## Crystals of space group R3: net spin moments per atom

These 9 crystals of space group R3 are listed with their net spin moments per atom, which we calculated with LDA in SIESTA. Structure relaxation was done first, with rev-vdW-DF2, and the values here build on those structures. The mean atomic mass is not a calculated result. It follows directly from the formula.

| crystal | mean atomic mass (u) | net moment per atom (μB) |
|---|---|---|
| TiCrCl6 | 39.07 | 0.500 |
| CoSnCl6 | 48.79 | 0.375 |
| Cr2Br3Cl3 | 56.26 | 0.750 |
| MnCrBr3Cl3 | 56.62 | 0.125 |
| CrFeBr3Cl3 | 56.74 | 0.250 |
| CrNiBr3Cl3 | 57.09 | 0.237 |
| CrCoBr3Cl3 | 57.12 | 0.375 |
| CrRuBr3Cl3 | 62.39 | 0.251 |
| CrFeBr6 | 73.41 | 0.993 |

Plot mean atomic mass against net spin moment per atom for this set and you get a scatter without an obvious trend. The largest net spin moment per atom belongs to CrFeBr6, at 0.993 μB, and the smallest net spin moment per atom to MnCrBr3Cl3, at 0.125 μB.